Listed below are 17 films that contain tantalum with their mean nearest-neighbour distance and work function, calculated in GPAW 26.7.0 at the PBEsol level.

```
crystal            crystal structure                     film  mean nearest-neighbour distance (Å)  work function (eV)
TaC(110)                 zinc blende                    5.1 Å                                2.030                4.09
Ta3Mo2B5(001)                      –   8 Å, Mo at the surface                                2.046                4.14
Ta4WC5(010)                     Immm                    8.8 Å                                2.115                3.70
Ta3Nb3P2C4(10-10)                  –    8 Å, P at the surface                                2.246                5.00
TaNbCS(010)                     Imm2                    9.5 Å                                2.262                4.63
TaNbWP3(10-10)                     –   10 Å, W at the surface                                2.458                4.64
TaNbP2(100)                     Imm2                    8.3 Å                                2.461                4.70
TiTaSi4(010)                    Amm2                    3.5 Å                                2.476                4.71
TaNbAsP(100)                    Imm2                   10.1 Å                                2.488                4.75
ZrTa2W3Si3(010)                    –   9 Å, Zr at the surface                                2.537                3.49
TaSiGe(0001)                       –   9 Å, Si at the surface                                2.580                4.42
Ta3Si2Ge4(001)                    C2                   20.0 Å                                2.599                4.37
TaSi2(001)                    I4/mmm                   16.3 Å                                2.602                4.19
TiTaRu2(110)                  P4/mmm                    6.5 Å                                2.631                4.67
Ta2NbGe6(001)                   C222                    6.7 Å                                2.644                4.38
TaW(100)                        Cmmm                    8.0 Å                                2.670                4.10
HfTa3Nb2(010)                      –  14 Å, Hf at the surface                                2.798                4.63
```

Within this table, knowing the work function of a crystal does not indicate its mean nearest-neighbour distance. Ta3Mo2B5(001) and TaSi2(001) have nearly the same work function (4.14 eV and 4.19 eV) but clearly different mean nearest-neighbour distances (2.046 Å and 2.602 Å). In the table, the mean nearest-neighbour distance of HfTa3Nb2(010) (2.798 Å) is the largest, and that of TaC(110) (2.030 Å) the smallest.